The values below are calculated, not measured. They give the net spin moment per atom and formation energy of 8 crystals of space group Amm2, from PBE runs in VASP. The mean atomic mass comes from the formula alone, not from the calculations.

| crystal | mean atomic mass (u) | net moment per atom (μB) | formation energy (eV/atom) |
|---|---|---|---|
| Mn3Au3Sn2 | 124.1 | 1.439 | 0.089 |
| La4Mn5As8 | 84.1 | 0.175 | -0.746 |
| Ca5Mn17Sn8 | 69.5 | 0.783 | 0.058 |
| Ba2Co4AsP3 | 67.8 | 0.153 | -0.798 |
| AlFeBi2O6 | 59.7 | 0.500 | -1.621 |
| NbAlNi | 59.5 | 0.000 | -0.432 |
| Ba2Ca2TiRuO8 | 45.1 | 0.143 | -2.500 |
| TiCo2WO8 | 39.8 | 0.655 | -1.670 |

Mn3Au3Sn2 has the highest formation energy in the table, 0.089 eV/atom. Ba2Ca2TiRuO8 has the lowest, -2.500 eV/atom. In most cases, a crystal with a higher mean atomic mass also has a higher formation energy. This is a tendency, not a law.

NbAlNi and Ba2Co4AsP3 are a counterexample. With 67.8 u against 59.5 u, Ba2Co4AsP3 has the higher mean atomic mass. But its formation energy is lower: -0.798 eV/atom, against -0.432 eV/atom for NbAlNi. Of the crystals here, 3 contain oxygen. For them the mean formation energy is -1.930 eV/atom, against -0.366 eV/atom for the others.

Some of these crystals exist only on paper. Calculations like these do not show which ones can be made.